The table below lists the band gaps of 6 crystals of space group Amm2 that contain germanium, as calculated with PBEsol in GPAW 26.7.0. Prior to these calculations, all structures were relaxed with PBE. The values of mean atomic mass were taken from the formulas and are not outputs of the calculations.

| crystal | band gap (eV) | mean atomic mass (u) |
|---|---|---|
| TiGeO3 | 2.05 | 34 |
| ZrGeO3 | 2.43 | 42 |
| HfGeO3 | 2.44 | 60 |
| Fe5NiGeSn | 0.00 | 66 |
| WMoSi3Ge | 0.00 | 73 |
| W2Si3Ge | 0.00 | 87 |

A monotonic increase in band gap is seen down the group in the series TiGeO3 2.05 eV, ZrGeO3 2.43 eV, HfGeO3 2.44 eV. As a rule, though not without exceptions, the crystals with the larger band gap are those with the lower mean atomic mass.

This does not hold for HfGeO3 and TiGeO3. The band gap is 2.44 eV for HfGeO3 and 2.05 eV for TiGeO3, whereas the mean atomic mass is 60 u for HfGeO3 and 34 u for TiGeO3, so that the mean atomic mass of HfGeO3 is higher. Averaged over the 3 crystals that contain oxygen, the band gap is 2.31 eV. For the others, the average is 0.00 eV.